Notes on density and volume per atom of crystals of space group C2/c that contain oxygen

I used UPET with PET-OMat-S+D3(BJ) to calculate the density and volume per atom of the 10 crystals of space group C2/c that contain oxygen in this table. The mean atomic mass column comes straight from the formula, not from the calculations.

| crystal | density (g/cm³) | mean atomic mass (u) | volume per atom (Å³) |
|---|---|---|---|
| RuO4 | 3.50 | 33.0 | 15.7 |
| Li2TiO3 | 3.59 | 18.3 | 8.5 |
| Al2SiO5 | 3.94 | 20.3 | 8.5 |
| MgSe2O5 | 4.05 | 32.8 | 13.4 |
| V2O5 | 4.16 | 26.0 | 10.4 |
| SI2O6 | 4.25 | 42.4 | 16.6 |
| Nb2O5 | 5.10 | 38.0 | 12.4 |
| SbO2 | 6.62 | 51.3 | 12.9 |
| CaPb2O5 | 7.11 | 66.8 | 15.6 |
| HgO | 10.60 | 108.3 | 17.0 |

- On the whole, the volume per atom is larger where the mean atomic mass is higher.
- An exception is SbO2: its mean atomic mass is higher than that of RuO4 (51.3 u against 33.0 u), yet its volume per atom is smaller (12.9 Å³ against 15.7 Å³).
- I see the same break in the pattern for Nb2O5 compared with MgSe2O5. Nb2O5 has a higher mean atomic mass, 38.0 u to 32.8 u, while its volume per atom (12.4 Å³) is smaller than that of MgSe2O5 (13.4 Å³).